Listed here are 7 crystals of space group R3 with their elastic constant C33, refractive index and longitudinal speed of sound. The values come from calculations with PBE, run in VASP.

<table>
<tr><th>crystal</th><th>C33 (GPa)</th><th>long-wavelength refractive index</th><th>longitudinal speed of sound (km/s)</th></tr>
<tr><td>Al2GaInO6</td><td>316.6</td><td>1.999</td><td>7.56</td></tr>
<tr><td>Sc3AlO6</td><td>258.4</td><td>2.122</td><td>8.78</td></tr>
<tr><td>LuSc2AlO6</td><td>253.3</td><td>2.093</td><td>7.17</td></tr>
<tr><td>ScGaIn2O6</td><td>227.5</td><td>2.196</td><td>6.47</td></tr>
<tr><td>LaY2ScO6</td><td>166.1</td><td>2.104</td><td>6.35</td></tr>
<tr><td>ZnCdGe2O6</td><td>102.8</td><td>2.159</td><td>4.98</td></tr>
<tr><td>Li2NbBiO6</td><td>93.6</td><td>2.356</td><td>4.01</td></tr>
</table>

The longitudinal speed of sound and the elastic constant C33 mostly rise together in this table. Against the trend, Sc3AlO6 combines a higher longitudinal speed of sound than Al2GaInO6 (8.78 km/s versus 7.56 km/s) with a lower elastic constant C33 (258.4 GPa versus 316.6 GPa). Averaged over the 3 crystals that contain aluminium, the longitudinal speed of sound is 7.84 km/s, against 5.45 km/s for the rest. Of the crystals listed, Sc3AlO6 has the highest longitudinal speed of sound, 8.78 km/s, and Li2NbBiO6 the lowest, 4.01 km/s.